The table below lists the volume per atom, maximum zone-centre phonon frequency without LO shift, band gap and minimum optical phonon frequency of 9 crystals that contain zinc, all calculated with PBE+D3(BJ) in CP2K 2026.2.

\begin{tabular}{lrrrrr}
\hline
crystal & structure & volume per atom (Å³) & max. phonon at Γ, no LO shift (cm⁻¹) & band gap (eV) & min. optical phonon at Γ (cm⁻¹) \\
\hline
ZnS & wurtzite & 19.563 & 339.12 & 2.18 & 63 \\
Zn4TeS3 & Cm & 21.636 & 313.06 & 0.84 & 26 \\
ZnO & P4\_2/mnm & 12.768 & 564.39 & 0.79 & 42 \\
ZnTe & P6\_422 & 25.583 & 201.75 & 0.49 & 27 \\
LiZn2 & P6/mmm & 14.254 & 322.79 & 0.00 & -132 \\
ZnHgTeSe & R3m & 29.029 & 175.53 & 0.00 & 15 \\
ZnAlCuBi2 & Pmmm & 23.032 & 241.25 & 0.00 & -113 \\
ZnHgTeS & P-4m2 & 27.064 & 260.87 & 0.00 & -157 \\
ZnInAs & half-Heusler & 23.529 & 136.23 & 0.00 & 107 \\
\hline
\end{tabular}

The volume per atom runs from 12.768 Å³ for ZnO up to 29.029 Å³ for ZnHgTeSe. On the whole, volume per atom goes down as maximum zone-centre phonon frequency without LO shift goes up: where the maximum zone-centre phonon frequency without LO shift is higher, the volume per atom tends to be smaller. Compare ZnHgTeS and ZnInAs: ZnHgTeS has a maximum zone-centre phonon frequency without LO shift of 260.87 cm⁻¹ and ZnInAs one of 136.23 cm⁻¹, so ZnHgTeS has the higher maximum zone-centre phonon frequency without LO shift. Its volume per atom is larger, though: 27.064 Å³ for ZnHgTeS, 23.529 Å³ for ZnInAs. The 4 crystals that contain tellurium have a mean volume per atom of 25.828 Å³, the others one of 18.629 Å³.

A negative number in the phonon table marks an imaginary frequency. That means the structure is not stable in this form. Calculations like these don't tell us whether all of these crystals can actually be made. Some of them exist only on paper.